The table below lists the elastic constant C12 and elastic constant C44 of 14 elemental crystals, all calculated with MACE-MPA-0 in MACE.

```
crystal       C12 (GPa)  C44 (GPa)
Os (hcp)            224     260.54
Rh (fcc)            226     185.82
Co (bcc)            209     162.82
Bi (Pm-3m)            6       3.35
Zn (hcp)             55      17.60
Ag (fcc)             74      40.98
Sn (diamond)         30      12.10
La (fcc)             16      23.14
Sc (bcc)             52      19.26
Fe (bcc)            161     129.85
Sb (fcc)             72      17.67
As (Pm-3m)           17      23.03
Be (hcp)             90     160.51
Mn (bcc)             92     130.52
```

When we compare the elastic constant C44 with the elastic constant C12, we see that a higher elastic constant C44 usually comes with a higher elastic constant C12. One case that goes against this is La compared with Zn. With an elastic constant C44 of 23.14 GPa against 17.60 GPa, La has the higher elastic constant C44, but its elastic constant C12 of 16 GPa is lower than the 55 GPa of Zn. The same thing happens with As and Sb. Even though As has the higher elastic constant C44, at 23.03 GPa versus 17.67 GPa, its elastic constant C12 is lower: 17 GPa for As and 72 GPa for Sb. Rh comes out with the highest elastic constant C12 in the table, 226 GPa, while Bi has the lowest, 6 GPa. The elastic constant C44 is almost the same for Co (162.82 GPa) and Be (160.51 GPa), while the elastic constant C12 differs clearly: 209 GPa against 90 GPa.